**Films with (110) faces: electron affinity, ionisation energy and band gap**

Each row is one of 14 films with (110) faces, with its calculated electron affinity, ionisation energy and band gap. The method was PBE, and the program was GPAW 26.7.0. The geometries come from an earlier relaxation with PBEsol.

| crystal | crystal structure | film | electron affinity (eV) | ionisation energy (eV) | band gap (eV) |
|---|---|---|---|---|---|
| GaAs(110) | zinc blende | 10.0 Å | 4.0 | 4.830 | 0.8 |
| Ga2InAs3(110) | Cmc2_1 | 8.0 Å | 3.8 | 5.099 | 1.3 |
| AgCl(110) | rock salt | 3.8 Å | 4.3 | 6.019 | 1.8 |
| LiAgTe(110) | half-Heusler | 6.9 Å | 3.5 | 4.304 | 0.8 |
| GaPO4(110) | C222_1 | 5.0 Å | 3.5 | 8.137 | 4.6 |
| ZnSe(110) | zinc blende | 6.0 Å | 3.6 | 5.635 | 2.0 |
| SnSe(110) | rock salt | 8.4 Å | 3.8 | 4.482 | 0.7 |
| CaSO4(110) | F-43m | 6.0 Å | 2.3 | 7.408 | 5.1 |
| In2TeS(110) | Pmn2_1 | 7.8 Å | 4.6 | 5.410 | 0.8 |
| ZrNF(110) | half-Heusler | 5.5 Å | 2.3 | 4.868 | 2.5 |
| Li3Sb(110) | Fm-3m | 11.5 Å | 3.1 | 3.951 | 0.9 |
| MgF2(110) | rutile | 13.1 Å | 2.9 | 8.905 | 6.1 |
| CdSnAs2(110) | I-42d | 8.6 Å | 4.3 | 4.906 | 0.6 |
| SiSn(110) | zinc blende | 6.4 Å, H-capped | 3.2 | 4.700 | 1.5 |

The crystals that contain arsenic, 3 of them, have a mean electron affinity of 4.0 eV. For those that do not, it is 3.4 eV. Sort the rows by band gap, and the electron affinity mostly falls. Exceptions exist. Take AgCl(110): its band gap, 1.8 eV, is larger than that of LiAgTe(110), 0.8 eV. Yet its electron affinity, 4.3 eV, is larger than that of LiAgTe(110), 3.5 eV. A further exception: ZnSe(110) has a larger band gap than Li3Sb(110) (2.0 eV vs. 0.9 eV), but its electron affinity is larger (3.6 eV vs. 3.1 eV).